## Calculated volume per atom and density for crystals of space group Pm

For 12 crystals of space group Pm we have calculated the volume per atom and density with PET-MAD-S 1.6, using UPET 0.3.1, and the results are collected in the following table. The column for the mean atomic mass requires no calculation, as it is given by the formula of each crystal.

| crystal | mean atomic mass (u) | volume per atom (Å³) | density (g/cm³) |
|---|---|---|---|
| Zn4Cd2SnPbTe8 | 114.6 | 32.79 | 5.80 |
| CdSn2Pb3S6 | 97.0 | 25.16 | 6.40 |
| Ga8Sb2As3P3 | 69.9 | 23.23 | 5.00 |
| Cu4BiP3S4 | 57.0 | 19.02 | 4.98 |
| GaInAsN | 68.4 | 18.81 | 6.03 |
| TaNb3Si3Ge | 77.1 | 16.35 | 7.83 |
| Pt4SiGe3 | 128.3 | 16.13 | 13.21 |
| Zr3Ta5Si8 | 87.7 | 15.86 | 9.18 |
| AlIn3N4 | 53.4 | 14.12 | 6.28 |
| YScAl2N4 | 30.5 | 13.31 | 3.80 |
| Hf3Si3N8 | 52.3 | 13.16 | 6.60 |
| CoNi3Si2Ge2 | 54.6 | 12.49 | 7.25 |

Of the crystals in the table, Zn4Cd2SnPbTe8 has the largest volume per atom, 32.79 Å³, and CoNi3Si2Ge2 the smallest, 12.49 Å³. On the whole, crystals with a larger volume per atom also tend to have a higher mean atomic mass, although the trend is not without exceptions. The tendency does not hold for Ga8Sb2As3P3 and Pt4SiGe3. With a larger volume per atom (23.23 Å³ against 16.13 Å³), Ga8Sb2As3P3 still has a lower mean atomic mass (69.9 u against 128.3 u). Another case of this kind is Cu4BiP3S4 set beside Zr3Ta5Si8: the volume per atom of Cu4BiP3S4 is larger (19.02 Å³ versus 15.86 Å³), whereas its mean atomic mass is lower, 57.0 u against 87.7 u for Zr3Ta5Si8. The crystals Pt4SiGe3 and Zr3Ta5Si8 have nearly the same volume per atom, 16.13 Å³ and 15.86 Å³, yet their mean atomic mass differs clearly, at 128.3 u for Pt4SiGe3 and 87.7 u for Zr3Ta5Si8. The 5 crystals that contain silicon have a mean volume per atom of 14.80 Å³, while the remaining ones average 20.92 Å³.

These calculations do not show whether each crystal here can be made, and a few of them exist only on paper.